Values of maximum zone-centre phonon frequency without LO shift, minimum optical phonon frequency and volume per atom across crystals that contain indium

What follows are 8 crystals that contain indium with their maximum zone-centre phonon frequency without LO shift, minimum optical phonon frequency and volume per atom. Every value comes from our own LDA calculations in CP2K.

```
crystal	structure	max. phonon at Γ, no LO shift (cm⁻¹)	min. optical phonon at Γ (cm⁻¹)	volume per atom (Å³)
ScIn2N3	P3m1	632.49	73.0	14.757
GaInSbN	Pmm2	551.67	83.6	20.337
In2SbP	R-3m	188.25	81.5	23.384
AlGaIn2Se6	P-6m2	359.16	-124.8	23.851
InCl	Cmcm	142.28	26.6	26.167
In4SbAs2P	Pmm2	311.61	40.9	28.336
InBr	Cmcm	107.94	24.6	29.094
In2Te3	Cmc2_1	189.66	25.2	32.514
```

Of all the entries, In2Te3 has the largest volume per atom, at 32.514 Å³, and ScIn2N3 has the smallest, at 14.757 Å³. There is a rough trend in the table: a higher maximum zone-centre phonon frequency without LO shift mostly comes with a smaller volume per atom. Take In4SbAs2P (maximum zone-centre phonon frequency without LO shift 311.61 cm⁻¹, volume per atom 28.336 Å³) and In2SbP (maximum zone-centre phonon frequency without LO shift 188.25 cm⁻¹, volume per atom 23.384 Å³). The first has the higher maximum zone-centre phonon frequency without LO shift, but its volume per atom is larger, which goes against the trend. In2Te3 and InCl are another exception: In2Te3 has the higher maximum zone-centre phonon frequency without LO shift (189.66 cm⁻¹ against 142.28 cm⁻¹), yet its volume per atom is larger (32.514 Å³ against 26.167 Å³). In2SbP and In2Te3 have nearly the same maximum zone-centre phonon frequency without LO shift, 188.25 cm⁻¹ and 189.66 cm⁻¹, but clearly different values of the volume per atom, 23.384 Å³ and 32.514 Å³.

Read the minus signs in the frequency column as imaginary frequencies. A structure that shows one is not stable in this form, however reasonable it looks otherwise.